This data set lists the defect formation energy and maximum atomic spin moment of 11 point defects in crystals that contain titanium. All values were calculated with PBE in SIESTA.

| crystal | crystal structure | defect | defect formation energy (eV) | max. spin moment of an atom (μB) |
|---|---|---|---|---|
| Ba2ZrTiO6 | Fm-3m | Ba vacancy, cell of 29 atoms | 8.94 | 0.15 |
| TiPbSb2 | R3m | Ti-on-Pb antisite, cell of 28 atoms | 0.45 | 0.81 |
| TiPtSi | half-Heusler | Ti-on-Pt antisite, cell of 24 atoms | 4.80 | 1.32 |
| ZrHfTi2Se8 | Pm | Se vacancy (site 4 of 8), cell of 23 atoms | 2.44 | 0.58 |
| TiVW2O8 | Immm | V-on-W antisite, cell of 36 atoms | -1.38 | 1.84 |
| TiNb2MoN4 | P-6m2 | N vacancy (next to 3 Mo and 3 Nb), cell of 31 atoms | 2.93 | 0.15 |
| Zr2HfTiO8 | Pm | H interstitial, cell of 25 atoms | 2.49 | 0.36 |
| TiVO4 | Cmmm | O vacancy (next to 2 Ti and 1 V), cell of 23 atoms | 3.95 | 1.42 |
| Ti3WO8 | Cmmm | O vacancy (site 1 of 3), cell of 23 atoms | 5.33 | 0.06 |
| BaTiO3 | P4mm | Ti interstitial, −1% biaxial strain in the (001) plane, cell of 41 atoms | 3.89 | 1.19 |
| TiNbCo4 | F-43m | Nb-on-Co antisite, cell of 24 atoms | 0.92 | 0.02 |

Sorting by maximum atomic spin moment does not bring the values of defect formation energy into any recognisable order. The V-on-W antisite in TiVW2O8 has the largest maximum atomic spin moment of all entries, at 1.84 μB. At the other end is the Nb-on-Co antisite in TiNbCo4, with 0.02 μB.

All defects are neutral, and their energies refer to atoms exchanged with the pure elements.